## Computed density of states near the Fermi level, volume per atom and density of selected crystals that contain chromium

We report calculated density of states near the Fermi level, volume per atom and density for 8 crystals that contain chromium. Calculations used PBE in the unnamed code.

| crystal | structure | DOS within 0.2 eV of the Fermi level (states/eV per atom) | volume per atom (Å³) | density (g/cm³) |
|---|---|---|---|---|
| Cr2Tl | I4/mmm | 0.969 | 15.3 | 11.14 |
| TiVCr4C4 | C2/m | 0.905 | 9.8 | 6.04 |
| Ti4CrFe2Cu | R3m | 0.832 | 13.5 | 6.44 |
| CrCd2FePt2 | R3m | 0.789 | 20.0 | 10.00 |
| Nb3CrC2N2 | P-6m2 | 0.530 | 10.5 | 7.56 |
| HfCrCN | P3m1 | 0.436 | 10.3 | 10.32 |
| ZrNb2Cr2N5 | Imm2 | 0.419 | 10.4 | 7.22 |
| Cr2CoAuO4 | C2/m | 0.294 | 11.6 | 7.56 |

Within this table, volume per atom does not follow density of states near the Fermi level in any evident way.